Maximum gap near the Fermi level and defect formation energy of point defects in crystals that contain sulfur

All values below are calculated results, not measurements: maximum gap near the Fermi level and defect formation energy of 9 point defects in crystals that contain sulfur, obtained with PBEsol using VASP.

| crystal | crystal structure | defect | max. gap near the Fermi level (eV) | defect formation energy (eV) |
|---|---|---|---|---|
| TiSn3S8 | R-3m | Ti interstitial, cell of 25 atoms | 0.373 | −2.5 |
| Zn2CdHgS4 | Cm | Hg-on-Cd antisite, +1% biaxial strain in the (10-10) plane, cell of 32 atoms | 0.574 | 0.9 |
| PtS | P4_2/mmc | Pt vacancy, −0.75% biaxial strain in the (001) plane, cell of 31 atoms | 0.411 | 1.1 |
| Ba3SnS5 | I4/mcm | S vacancy (6-fold site), cell of 35 atoms | 1.764 | 1.1 |
| PtS2 | – | S-on-Pt antisite, sheet, cell of 36 atoms | 0.794 | 1.4 |
| ZrTiS4 | P2_1/m | S interstitial, cell of 25 atoms | 0.428 | 1.5 |
| Rb2S | Pnma | H interstitial, cell of 25 atoms | 1.859 | 1.6 |
| ZnGaPS | R3m | P-on-S antisite, cell of 28 atoms | 1.792 | 2.0 |
| MgZn3Se2S2 | Amm2 | S vacancy, cell of 31 atoms | 1.838 | 3.7 |

Crystals with a higher defect formation energy tend to have a larger maximum gap near the Fermi level as well, though not without exceptions. The S interstitial in ZrTiS4 and the S vacancy in Ba3SnS5 do not fit the tendency. The defect formation energy of the S interstitial in ZrTiS4 is higher (1.5 eV against 1.1 eV), while its maximum gap near the Fermi level is smaller (0.428 eV against 1.764 eV). The maximum gap near the Fermi level of the H interstitial in Rb2S is the largest in the set (1.859 eV), and that of the Ti interstitial in TiSn3S8 is the smallest (0.373 eV).

The energies are for neutral defects, and atoms added or removed are exchanged with the pure elements.